This table covers 19 crystals of space group Pmm2. For each, it gives the shear modulus and bulk modulus. We calculated them with PBEsol in VASP.

| crystal | shear modulus (GPa) | bulk modulus (GPa) |
|---|---|---|
| Al3Ir | 49 | 157.2 |
| GaCuSeS | 33 | 78.3 |
| Al4As3N | 45 | 85.0 |
| Ga4BiSb3 | 26 | 49.0 |
| BaSrZrTiO6 | 86 | 147.1 |
| AlIn5As2P4 | 32 | 65.8 |
| Mg3CdTeSeS2 | 15 | 49.9 |
| Al2In2Sb3As | 26 | 51.3 |
| In4BiSbP2 | 21 | 49.8 |
| TiAl3 | 67 | 104.4 |
| KLaZr2O6 | 72 | 144.0 |
| WMoN2 | 164 | 387.8 |
| BeCdTeSe | 24 | 55.9 |
| In4Sb3P | 23 | 47.1 |
| BPC2 | 261 | 261.0 |
| BeCd2HgS4 | 22 | 65.6 |
| AlIn3Sb4 | 22 | 44.7 |
| CaCdAsI | 4 | 24.3 |
| Cd3HgTe3S | 14 | 44.7 |

Crystals with a higher shear modulus mostly have a higher bulk modulus as well. An exception is Ga4BiSb3. Its shear modulus of 26 GPa is higher than the 22 GPa of BeCd2HgS4. Its bulk modulus of 49.0 GPa is lower than the 65.6 GPa of BeCd2HgS4. In4Sb3P likewise goes against the tendency when set beside Mg3CdTeSeS2. Its shear modulus of 23 GPa exceeds the 15 GPa of Mg3CdTeSeS2. However, the bulk modulus of In4Sb3P is lower: 47.1 GPa, against 49.9 GPa for Mg3CdTeSeS2. In this table, the bulk modulus of WMoN2 is the highest, at 387.8 GPa. That of CaCdAsI is the lowest, at 24.3 GPa.